## Point defects in crystals that contain copper: outward shift of the neighbours and maximum gap near the Fermi level

The table lists the outward shift of the neighbours and maximum gap near the Fermi level of 20 point defects in crystals that contain copper, as calculated with r2SCAN in the unnamed plane-wave code.

| crystal | crystal structure | defect | mean outward shift of neighbours (Å) | max. gap near the Fermi level (eV) |
|---|---|---|---|---|
| Ba4Cu2S3O3 | Cm | Ba vacancy (site 4 of 4), cell of 35 atoms | 0.30 | 0.55 |
| CuGeF6 | P-1 | F vacancy (site 2 of 3), cell of 31 atoms | 0.14 | 1.83 |
| Ga4InCu3O8 | Pmm2 | Cu vacancy (site 2 of 3), cell of 31 atoms | 0.13 | 0.50 |
| CuIrGeS4 | Imma | S-on-Ir antisite, cell of 28 atoms | 0.12 | 0.25 |
| ScGaCu2O4 | P-3m1 | Cu vacancy, cell of 31 atoms | 0.08 | 1.57 |
| Li2CuWMoO8 | P1 | Li vacancy (site 2 of 2), cell of 25 atoms | 0.06 | 1.24 |
| Cu2AgAsS4 | I-42m | S-on-As antisite, cell of 40 atoms | 0.04 | 0.26 |
| GaCuO2 | R-3m | Cu vacancy, cell of 27 atoms | 0.03 | 1.74 |
| CuPbAsO4 | P-1 | Cu-on-Pb antisite, cell of 28 atoms | 0.03 | 2.08 |
| CrCuS2 | R3m | Cu-on-Cr antisite, cell of 28 atoms | 0.02 | 0.59 |
| AlGaCu2Se4 | I-4 | Ga-on-Al antisite, cell of 40 atoms | 0.02 | 0.89 |
| Ca3Zn2Cu2P4 | P-3m1 | Ca vacancy (next to 6 Cu and 6 P), cell of 32 atoms | −0.01 | 0.44 |
| CsCuC2 | P4_2/mmc | Cu vacancy, cell of 31 atoms | −0.01 | 1.87 |
| AlGaCu2S4 | I-4 | Al-on-Ga antisite, cell of 32 atoms | −0.02 | 1.80 |
| ZnCu2GeS4 | I-42m | Cu vacancy, cell of 31 atoms | −0.06 | 1.05 |
| Cu2WP2Cl2 | – | P vacancy, sheet, cell of 27 atoms | −0.08 | 0.38 |
| GaCuSeS | Cc | S-on-Se antisite, +0.75% biaxial strain in the (001) plane, cell of 32 atoms | −0.10 | 0.83 |
| ScAlCu2O4 | P-3m1 | O vacancy (next to 1 Cu and 3 Sc), cell of 31 atoms | −0.11 | 1.31 |
| InCuSiSe4 | I-4 | Cu-on-In antisite, cell of 35 atoms | −0.20 | 1.39 |
| CuAgBr2 | P-4m2 | Br vacancy, cell of 31 atoms | −1.00 | 1.78 |

Among the listed crystals, the outward shift of the neighbours is largest for the Ba vacancy in Ba4Cu2S3O3, at 0.30 Å, and smallest for the Br vacancy in CuAgBr2, at −1.00 Å. When the outward shift of the neighbours and the maximum gap near the Fermi level are compared across the table, no consistent relation is found.